The table below lists the isotopically pure lattice thermal conductivity at 300 K and density of 9 crystals of three elements, as calculated with PET-OMAD-S in UPET 0.3.1. Mean atomic masses were derived from the formulas and are not outputs of the calculations.

\begin{tabular}{lrrrr}
\hline
crystal & structure & mean atomic mass (u) & lattice thermal conductivity at 300 K, single isotopes (W/(m K)) & density (g/cm³) \\
\hline
Sr3SbN & Pm-3m & 79.73 & 2.13 & 4.901 \\
CaMg2Sb2 & P-3m1 & 66.44 & 4.50 & 3.985 \\
GaCuO2 & R-3m & 41.32 & 16.30 & 6.289 \\
K4BeP2 & R-3m & 32.48 & 1.06 & 1.725 \\
MgZnO2 & R-3m & 30.42 & 10.18 & 5.296 \\
ScVO4 & I4\_1/a & 26.65 & 4.92 & 4.307 \\
B3AsN2 & I-4m2 & 22.56 & 115.13 & 4.623 \\
LiBeP & P4/nmm & 15.64 & 10.40 & 2.036 \\
BNO4 & I-4 & 14.80 & 76.47 & 3.041 \\
\hline
\end{tabular}

The lowest isotopically pure lattice thermal conductivity at 300 K was calculated for K4BeP2, 1.06 W/(m K), whereas B3AsN2 reaches the highest isotopically pure lattice thermal conductivity at 300 K in the set, 115.13 W/(m K). When the crystals are compared in pairs, the one with the higher mean atomic mass usually has the lower isotopically pure lattice thermal conductivity at 300 K. A counterexample is GaCuO2, whose mean atomic mass (41.32 u) is higher than that of ScVO4 (26.65 u) but whose isotopically pure lattice thermal conductivity at 300 K (16.30 W/(m K)) is higher than the value for ScVO4 (4.92 W/(m K)). The 3 crystals that contain nitrogen have a mean isotopically pure lattice thermal conductivity at 300 K of 64.58 W/(m K), against 7.89 W/(m K) for the rest.